Calculated change in volume per atom, maximum gap near the Fermi level and distance to the site's neighbours of titanium-doped crystals

The table lists the change in volume per atom, maximum gap near the Fermi level and distance to the site's neighbours of 10 titanium-doped crystals, as calculated with r2SCAN in the unnamed code.

| crystal | crystal structure | defect | change in volume (%) | max. gap near the Fermi level (eV) | mean distance to neighbours (Å) |
|---|---|---|---|---|---|
| NbN | I4_1md | Ti-doped, cell of 36 atoms | -0.66 | 0.51 | 2.22 |
| CdGeP2 | I-42d | Ti-doped, cell of 32 atoms | -0.46 | 0.66 | 2.48 |
| WO3 | P2_1/c | Ti-doped, cell of 32 atoms | 2.06 | 1.01 | 1.94 |
| ZnSnP2 | I-42d | Ti-doped, cell of 40 atoms | -0.75 | 1.04 | 2.40 |
| Al5In3N8 | Pm | Ti-doped, cell of 32 atoms | -1.12 | 2.19 | 2.02 |
| Sc2O3 | C2/m | Ti-doped, cell of 45 atoms | -0.51 | 3.07 | 2.08 |
| K3TaO8 | I-42m | Ti-doped, cell of 48 atoms | -0.47 | 3.07 | 1.99 |
| In2Si2O7 | C2/m | Ti-doped, cell of 44 atoms | -1.08 | 3.31 | 2.08 |
| LaVO4 | I4_1/amd | Ti-doped, cell of 36 atoms | 0.75 | 3.34 | 1.81 |
| CaWO4 | I4_1/a | Ti-doped, cell of 24 atoms | -1.04 | 3.43 | 1.84 |

The maximum gap near the Fermi level ranges from 0.51 eV for Ti-doped NbN to 3.43 eV for Ti-doped CaWO4. In general, the distance to the site's neighbours is smaller where the maximum gap near the Fermi level is larger. An exception is seen for Ti-doped Sc2O3 and Ti-doped WO3: Ti-doped Sc2O3 has the larger maximum gap near the Fermi level of the two (3.07 eV against 1.01 eV), yet its distance to the site's neighbours is larger (2.08 Å against 1.94 Å).